**Crystals of space group P-3m1 that contain selenium: calculated band gap and formation energy**

This table collects r2SCAN+D3(BJ) results for the band gap and formation energy of 12 crystals of space group P-3m1 that contain selenium. I performed the calculations with VASP 6.6.1. I list the mean atomic mass for reference. It follows from the chemical formula rather than from the calculations.

```
crystal     band gap (eV)  formation energy (eV/atom)  mean atomic mass (u)
NbSeS                 0.0                     -1.1155                    68
GeSn3Se4S4            0.4                     -0.4005                    73
VSn3Se8               0.0                     -0.4813                    87
TiTaSe4               0.0                     -1.1081                    91
Re2SeS3               0.0                     -0.3276                    91
ReSeS                 0.0                     -0.2596                    99
Zr2Te3Se              0.0                     -1.1799                   107
Pt2SnSe6              0.0                     -0.4377                   109
Sb4TeSe               0.0                     -0.0746                   116
Bi4As2Se3             0.5                     -0.2311                   136
Bi4Sb2Se3             0.6                     -0.1845                   146
Bi4SeS                0.0                     -0.1862                   158
```

Sb4TeSe shows the highest formation energy in the table, -0.0746 eV/atom, while Zr2Te3Se shows the lowest, -1.1799 eV/atom. In general, the formation energy is higher where the mean atomic mass is higher, although the trend is not strict. Compare Zr2Te3Se and GeSn3Se4S4. The mean atomic mass of Zr2Te3Se is higher (107 u against 73 u), but its formation energy is lower (-1.1799 eV/atom against -0.4005 eV/atom), contrary to the tendency.